# Calculated band gap, ionisation energy and electron affinity for films that contain silicon

8 films that contain silicon were calculated with vdW-DF in SIESTA 5.4.2. The table gives their band gap, ionisation energy and electron affinity. Before the calculations, each structure was relaxed using PBEsol.

```
crystal,crystal structure,film,band gap (eV),ionisation energy (eV),electron affinity (eV)
SiGeO4(100),P2_1,4.4 Å,4.1,8.397,4.26
MgSiO3(100),C2/m,18.5 Å,4.7,7.838,3.14
SiGe3F(010),–,"13 Å, H-capped, F at the surface",0.4,7.136,6.77
SiGe3Cl(010),–,"13 Å, H-capped, Cl at the surface",0.4,5.813,5.41
SiGe3Br(010),–,"13 Å, H-capped, Br at the surface",0.4,5.257,4.89
Si2Sn(100),Imma,"4.0 Å, H-capped",1.5,5.010,3.51
SiGe4(100),C2/m,"17.2 Å, H-capped",0.8,4.595,3.76
SiGe3H(010),–,"13 Å, H-capped, H at the surface",0.5,4.486,3.97
```

Crystals with a larger band gap mostly have a smaller electron affinity. Counterexample: SiGeO4(100), band gap 4.1 eV, electron affinity 4.26 eV, against SiGe4(100), band gap 0.8 eV, electron affinity 3.76 eV. The band gap is larger for SiGeO4(100), the electron affinity larger. The electron affinity is largest for SiGe3F(010) at 6.77 eV and smallest for MgSiO3(100) at 3.14 eV.